Using GPAW with PBE+D3(BJ), the band gap, ionisation energy and electron affinity were calculated for 12 films that contain tellurium, and the results are collected below. The crystal structures had been relaxed beforehand with PBEsol.

| crystal | crystal structure | film | band gap (eV) | ionisation energy (eV) | electron affinity (eV) |
|---|---|---|---|---|---|
| MgZnTe2(11-20) | P3m1 | 8.8 Å | 2.3 | 5.591 | 3.29 |
| MgCdTe2(110) | I-42d | 11.4 Å | 1.9 | 5.538 | 3.60 |
| MgZn2Te3(11-20) | P3m1 | 8.7 Å | 2.1 | 5.395 | 3.33 |
| GaAgTeSe(11-20) | P3m1 | 7.7 Å | 1.1 | 5.348 | 4.25 |
| MgZnHgTe3(11-20) | P3m1 | 9.0 Å | 1.5 | 5.312 | 3.79 |
| CdTe(10-10) | wurtzite | 11.9 Å | 1.3 | 5.241 | 3.95 |
| In2Te5(100) | I4/m | 8.0 Å | 1.2 | 5.072 | 3.86 |
| AgInTe2(11-20) | R3m | 9.2 Å | 0.7 | 4.927 | 4.26 |
| HgTe(10-10) | P3_121 | 6.5 Å | 0.5 | 4.782 | 4.28 |
| NaSbTe2(11-20) | R-3m | 10.9 Å | 0.6 | 4.507 | 3.95 |
| BiSb3Te5Se(010) | Cm | 4.3 Å | 1.2 | 4.504 | 3.26 |
| Al2TeC(11-20) | R3m | 5.4 Å | 0.2 | 4.335 | 4.18 |

In general, the electron affinity is smaller where the band gap is larger, although the trend is not strict. The tendency does not hold for MgCdTe2(110) and BiSb3Te5Se(010). Although MgCdTe2(110) has a larger band gap (1.9 eV, against 1.2 eV for BiSb3Te5Se(010)), its electron affinity of 3.60 eV is larger than the 3.26 eV of BiSb3Te5Se(010). GaAgTeSe(11-20) and NaSbTe2(11-20) also do not follow the trend. The band gap is larger for GaAgTeSe(11-20) (1.1 eV) than for NaSbTe2(11-20) (0.6 eV), while the electron affinity of GaAgTeSe(11-20) (4.25 eV) is larger than that of NaSbTe2(11-20) (3.95 eV).